Crystals of four elements compared by mean nearest-neighbour distance, minimum optical phonon frequency and elastic constant C44

For 11 crystals of four elements we calculated the mean nearest-neighbour distance, minimum optical phonon frequency and elastic constant C44 with PET-MAD-S 1.6+D3(BJ), using UPET. The results are collected in the table below.

| crystal | mean nearest-neighbour distance (Å) | min. optical phonon at Γ (cm⁻¹) | C44 (GPa) |
|---|---|---|---|
| Cs2TaNbS6 (Fm-3m) | 2.6421 | −95.46 | 46 |
| Bi2TeSeS (R3m) | 2.9457 | 38.19 | 22 |
| ScSbTeSe2 (R3m) | 2.7626 | 41.22 | 24 |
| CuBiSbCl (P3m1) | 2.5511 | 41.90 | 12 |
| Al5SbAs3P (R3m) | 2.4436 | 45.60 | 34 |
| Ba2Hf2N3F3 (P-4m2) | 2.2729 | 79.51 | 61 |
| YSc2InN4 (R-3m) | 2.2857 | 104.54 | 111 |
| YSc2AlN4 (R3m) | 2.2109 | 130.83 | 145 |
| Si4GePbN8 (F-43m) | 1.8898 | 167.47 | 226 |
| Li2BiSbO6 (R3) | 1.9694 | 175.72 | 103 |
| AlBPN (P3m1) | 1.7742 | 196.71 | 86 |

The table shows an inverse tendency between mean nearest-neighbour distance and minimum optical phonon frequency. A larger mean nearest-neighbour distance mostly comes with a lower minimum optical phonon frequency. When Bi2TeSeS and Cs2TaNbS6 are compared, the tendency is reversed: Bi2TeSeS has the larger mean nearest-neighbour distance, 2.9457 Å against 2.6421 Å, yet its minimum optical phonon frequency is higher, 38.19 cm⁻¹ against −95.46 cm⁻¹.

When reading the table, treat a negative phonon frequency as an imaginary frequency. This means the structure, as computed, is not stable in this form.